The volume per atom and density of 14 crystals that contain selenium were computed at the PBE level with VASP. The table below collects the results. The column for mean atomic mass was derived from the chemical formula, not calculated. With PBE, calculated volumes usually came out slightly too large, and densities correspondingly slightly too low.

| crystal | structure | volume per atom (Å³) | mean atomic mass (u) | density (g/cm³) |
|---|---|---|---|---|
| SnPb5Se6 | P2/m | 29.7 | 135.71 | 7.59 |
| Hg4Te2SeS | Pm | 32.8 | 146.07 | 7.39 |
| LaAgTeSe | P2_1/c | 27.1 | 113.34 | 6.93 |
| Ba2Hf2Te3Se3 | P-6m2 | 32.4 | 125.14 | 6.42 |
| CdSe | P3_221 | 26.4 | 95.69 | 6.02 |
| Ni3Se2S | Cmcm | 17.5 | 61.01 | 5.80 |
| Zn3PbTe2SeS | Cm | 28.3 | 96.20 | 5.65 |
| ZnPbSeS | P3m1 | 29.2 | 95.90 | 5.46 |
| V4AlSe8 | F-43m | 20.6 | 66.35 | 5.35 |
| Zn4CdTe4Se | P4mm | 31.5 | 96.33 | 5.08 |
| Cd4TeSeS2 | R3m | 29.5 | 90.04 | 5.07 |
| Li3LaSeC | P3m1 | 16.0 | 41.79 | 4.34 |
| Mg3ZnSe2S2 | I4/mmm | 19.0 | 45.04 | 3.93 |
| CsScTeSe | Pmm2 | 44.4 | 96.11 | 3.60 |

At 7.59 g/cm³, SnPb5Se6 showed the highest density of the table. CsScTeSe showed the lowest density, at 3.60 g/cm³. As a tendency, the mean atomic mass was higher for crystals with a higher density. Ni3Se2S and CsScTeSe did not follow this tendency. Ni3Se2S had the higher density of the two (5.80 g/cm³ against 3.60 g/cm³), but its mean atomic mass of 61.01 u was lower than the 96.11 u of CsScTeSe. Its volume per atom of 44.4 Å³, against 17.5 Å³ for Ni3Se2S, made CsScTeSe the less dense crystal even though its atoms were heavier. CdSe and Zn4CdTe4Se formed a further exception: CdSe had the higher density of the two (6.02 g/cm³ against 5.08 g/cm³), yet its mean atomic mass of 95.69 u was lower than the 96.33 u of Zn4CdTe4Se. The volume per atom explained why Zn4CdTe4Se was less dense than CdSe in spite of its heavier atoms. It was 31.5 Å³ for Zn4CdTe4Se and only 26.4 Å³ for CdSe.